The following table gives 7 manganese-doped crystals together with their gap between filled and empty levels, substitution energy and maximum atomic spin moment, as obtained from PBE calculations run in Quantum ESPRESSO 7.5.

```
crystal	crystal structure	defect	gap between filled and empty levels (eV)	substitution energy (eV)	max. spin moment of an atom (μB)
MgZnO2	Pmn2_1	Mn-doped, cell of 32 atoms	0.435	0.21	3.890
CuAgS	Cmcm	Mn-doped, +1.5% biaxial strain in the (001) plane, cell of 24 atoms	0.266	0.25	3.485
MgZn2O3	Imm2	Mn-doped, cell of 30 atoms	0.160	0.19	3.871
ScZnInO4	Imma	Mn-doped, cell of 28 atoms	0.092	4.83	3.300
MgZn3O4	Amm2	Mn-doped, cell of 32 atoms	0.035	0.21	3.845
GaN	wurtzite	Mn-doped, cell of 36 atoms	0.000	1.64	3.130
Ru4Si3Ge	R3	Mn-doped, cell of 32 atoms	0.000	0.53	1.104
```

At one end of the range is Mn-doped ScZnInO4, whose substitution energy is highest in the table at 4.83 eV, and at the other end is Mn-doped MgZn2O3, whose substitution energy is lowest, at 0.19 eV. As a rule, though not without exceptions, the crystals whose maximum atomic spin moment is larger have a lower substitution energy. Mn-doped ScZnInO4 and Mn-doped Ru4Si3Ge are an example that does not fit. Although the maximum atomic spin moment of Mn-doped ScZnInO4 is larger (3.300 μB, versus 1.104 μB for Mn-doped Ru4Si3Ge), its substitution energy is higher (4.83 eV, versus 0.53 eV).